The mean nearest-neighbour distance, density and formation energy shown here for 6 crystals that contain antimony were not measured but calculated, with PET-OMat-S as implemented in UPET.

| crystal | structure | mean nearest-neighbour distance (Å) | density (g/cm³) | formation energy (eV/atom) |
|---|---|---|---|---|
| Al2SbP | P-4m2 | 2.494 | 3.407 | -0.322 |
| Bi3SbTe5Se | Cm | 3.017 | 6.760 | -0.223 |
| In3SbAs2 | P3m1 | 2.722 | 5.337 | -0.172 |
| GaInSbAs | I-4m2 | 2.620 | 5.289 | -0.164 |
| Mn2NiPtSb2 | P-62m | 2.618 | 9.551 | -0.030 |
| InNi2Sb | Immm | 2.756 | 9.006 | 0.052 |

The highest formation energy in the table was found for InNi2Sb (0.052 eV/atom), the lowest for Al2SbP (-0.322 eV/atom). In most cases, a higher formation energy was accompanied by a higher density. This did not hold for GaInSbAs and Bi3SbTe5Se. The formation energy of GaInSbAs, -0.164 eV/atom, exceeded that of Bi3SbTe5Se, -0.223 eV/atom, but the density of GaInSbAs was lower, at 5.289 g/cm³ against 6.760 g/cm³.

These results did not settle which of the crystals could actually be made. Some of them were purely hypothetical.